### Crystals of space group P-3m1, with calculated band gaps

Calculations with G0W0@PBE in VASP gave the band gaps of the 7 crystals of space group P-3m1 listed here. The geometries used here came from an earlier relaxation with r2SCAN. Unlike the other columns, the mean atomic mass was derived from the formula rather than calculated.

```
crystal	band gap (eV)	mean atomic mass (u)
SrCd2As2	0.61	92
GaAu2BiO4	1.13	92
La2O3	5.71	65
Hf2TiO6	3.36	56
CaBe2As2	1.46	42
TiSiO4	5.80	23
MgBe2N2	5.66	14
```

Crystals with a larger band gap tended to have a lower mean atomic mass. Not every crystal followed this tendency. La2O3, with a band gap of 5.71 eV, had a larger band gap than CaBe2As2 (1.46 eV), yet its mean atomic mass of 65 u was higher than the 42 u of CaBe2As2. No crystal in the table exceeded TiSiO4 in band gap, which came to 5.80 eV, and none fell below SrCd2As2, at 0.61 eV. The band gap was almost equal for La2O3 (5.71 eV) and MgBe2N2 (5.66 eV), whereas the mean atomic mass was distinctly different (65 u and 14 u).